Each row of the table belongs to one of 7 crystals of space group Pmmm and shows its formation energy, density of states near the Fermi level and density, as SIESTA 5.4.2 calculates them with PBE.

```
crystal,formation energy (eV/atom),DOS within 0.2 eV of the Fermi level (states/eV per atom),density (g/cm³)
NiPtRhRu,0.0781,1.7,13.85
Ti2TaPtSi4,-0.4196,0.8,8.04
Cu3SeC,0.5463,0.8,6.64
ZrTi2TaSi4,-0.4541,0.6,6.24
ZrTi2NbSi4,-0.4881,0.6,5.10
LiLaSnP2,-0.7531,0.3,5.00
ZrTi2VSi4,-0.4508,0.7,4.77
```

The density of states near the Fermi level ranges from 0.3 states/eV per atom for LiLaSnP2 to 1.7 states/eV per atom for NiPtRhRu. In most cases, a crystal with a higher density of states near the Fermi level also shows a higher formation energy. The tendency does not hold for NiPtRhRu and Cu3SeC. Although NiPtRhRu has a higher density of states near the Fermi level (1.7 states/eV per atom against 0.8 states/eV per atom), its formation energy is lower than that of Cu3SeC (0.0781 eV/atom against 0.5463 eV/atom).

Volumes from PBE usually come out slightly larger than measured ones, which makes the densities slightly too low.